The table lists the minimum direct gap, volume per atom and density of 9 crystals that contain bismuth, calculated with r2SCAN+D4 in the unnamed code. The column of mean atomic mass is determined by the formula, not by the calculations.

```
crystal   structure  minimum direct gap (eV)  mean atomic mass (u)  volume per atom (Å³)  density (g/cm³)
Bi2Te2S        R-3m                     0.65                141.04                  32.2             7.28
BiSI           Pnma                     2.20                122.65                  31.5             6.47
AgBiSbI         R3m                     1.16                141.38                  31.5             7.46
Bi2TeSeS        R3m                     1.32                131.32                  30.1             7.24
AgBiAsI         R3m                     1.25                129.67                  28.4             7.59
BiSbSe3        Pnma                     1.22                113.53                  28.3             6.67
AgBiPI          R3m                     1.34                118.68                  26.8             7.34
Bi2SCl2O      P-4m2                     1.94                 89.49                  21.7             6.83
AlBiO3          R-3                     3.77                 56.79                  14.2             6.63
```

AlBiO3 has the largest minimum direct gap in the table, and Bi2Te2S has the smallest minimum direct gap. Where the minimum direct gap is larger, the mean atomic mass is usually lower. BiSI departs from this trend. Its minimum direct gap is larger than that of BiSbSe3 (2.20 eV against 1.22 eV), yet its mean atomic mass is higher (122.65 u against 113.53 u). Going down the group (AgBiPI 1.34 eV, AgBiAsI 1.25 eV, AgBiSbI 1.16 eV), the minimum direct gap decreases at every step.